# Electron affinity and minimum direct gap across sheets that contain bismuth

For 12 sheets that contain bismuth, the electron affinity and minimum direct gap were calculated with LDA. The calculations were run in SIESTA 5.4.2, and the results are collected in the table below.

| crystal | form | electron affinity (eV) | minimum direct gap (eV) |
|---|---|---|---|
| Bi2Te2Se | 3 layers | 4.85 | 0.374 |
| BiSbTe2Se | 2 layers | 4.77 | 0.476 |
| GeSnBi4Te8 | 2 layers | 4.54 | 0.512 |
| Bi4Te3Se3 | 2 layers | 5.06 | 0.531 |
| PbBi2Te4 | 2 layers | 4.57 | 0.566 |
| Bi2Te3 | 2 layers | 4.62 | 0.586 |
| Bi2S2O | 2 layers | 4.75 | 0.636 |
| AgBiCl2O | single layer | 3.86 | 0.655 |
| Bi2TeSe2 | turned 180°, Se over Bi | 5.05 | 0.719 |
| SnBi2Te4 | single layer | 4.52 | 1.044 |
| Bi2S3 | single layer | 5.49 | 1.417 |
| ScBiS3 | single layer | 4.67 | 2.103 |

The minimum direct gap ranges from 0.374 eV for Bi2Te2Se to 2.103 eV for ScBiS3. The electron affinity does not follow the minimum direct gap in any evident way.